# Maximum atomic spin moment, density of states near the Fermi level and mean nearest-neighbour distance in a set of films with (0001) faces

The table below gives the maximum atomic spin moment, density of states near the Fermi level and mean nearest-neighbour distance of 7 films with (0001) faces. I calculated all values with PBEsol in Quantum ESPRESSO.

```
crystal         crystal structure                     film  max. spin moment of an atom (μB)  DOS within 0.2 eV of the Fermi level (states/eV per atom)  mean nearest-neighbour distance (Å)
TiCoO3(0001)                  R-3                   18.4 Å                             2.392                                                      0.689                                 1.89
CoRh2Si2(0001)                  –  10 Å, Co at the surface                             0.655                                                      0.777                                 2.35
Fe2Ni(0001)             CdI2 type                   12.1 Å                             2.961                                                      1.172                                 2.37
Fe3Sn(0001)              P6_3/mmc                    4.3 Å                             2.508                                                      1.132                                 2.46
Ti9Ga2In(0001)                  –   7 Å, Ga at the surface                             0.712                                                      1.466                                 2.83
Co3Si(0001)              P6_3/mmc                    5.9 Å                             1.367                                                      1.235                                 2.41
Ni(0001)                      hcp                   12.1 Å                             0.718                                                      1.977                                 2.44
```

The table shows a general trend of higher densities of states near the Fermi level in crystals with larger mean nearest-neighbour distances. Fe3Sn(0001) does not fit this tendency: its mean nearest-neighbour distance is larger than that of Co3Si(0001) (2.46 Å against 2.41 Å), yet its density of states near the Fermi level is lower (1.132 states/eV per atom against 1.235 states/eV per atom).